**Computed Young's modulus, Debye temperature and elastic constant C33 across crystals of space group P4/mmm**

Using SevenNet-l3i5 in SevenNet 0.13.0, the Young's modulus, Debye temperature and elastic constant C33 were calculated for 16 crystals of space group P4/mmm, and the results are tabulated below.

| crystal | Young's modulus (GPa) | elastic Debye temperature (K) | C33 (GPa) |
|---|---|---|---|
| TiVCN | 383.76 | 818.07 | 664 |
| LaScAl2O6 | 240.13 | 634.17 | 328 |
| Ba2ZrHfO6 | 232.17 | 486.21 | 298 |
| Ba2NbFeO6 | 205.91 | 500.79 | 193 |
| BaTaPO2 | 197.75 | 417.36 | 284 |
| Sr2HfPbO6 | 184.71 | 424.85 | 258 |
| Sr2FeBiO6 | 177.40 | 457.19 | 211 |
| Mn2CoPd | 164.35 | 378.60 | 199 |
| NbV3 | 113.66 | 333.49 | 254 |
| CsLaSb2O7 | 97.46 | 335.67 | 88 |
| Ca6SiGeO2 | 96.32 | 430.99 | 120 |
| Rb2Zr2O5 | 95.78 | 361.69 | 102 |
| K2TaNbS6 | 83.74 | 333.71 | 148 |
| Ca2ZnCdS4 | 82.86 | 351.21 | 121 |
| ScAlAs2 | 79.12 | 311.76 | 127 |
| YInP2 | 77.16 | 286.46 | 131 |

The elastic constant C33 of TiVCN is the highest in the table, at 664 GPa, and that of CsLaSb2O7 the lowest, at 88 GPa. The elastic constant C33 and the Young's modulus broadly move together: crystals with a higher elastic constant C33 generally have a higher Young's modulus. YInP2 and CsLaSb2O7 run against this: YInP2 has the higher elastic constant C33 (131 GPa against 88 GPa), yet its Young's modulus is lower, 77.16 GPa against 97.46 GPa. NbV3 and Ba2NbFeO6 also run against the tendency. The elastic constant C33 of NbV3 is higher (254 GPa versus 193 GPa), but its Young's modulus is lower than that of Ba2NbFeO6 (113.66 GPa versus 205.91 GPa).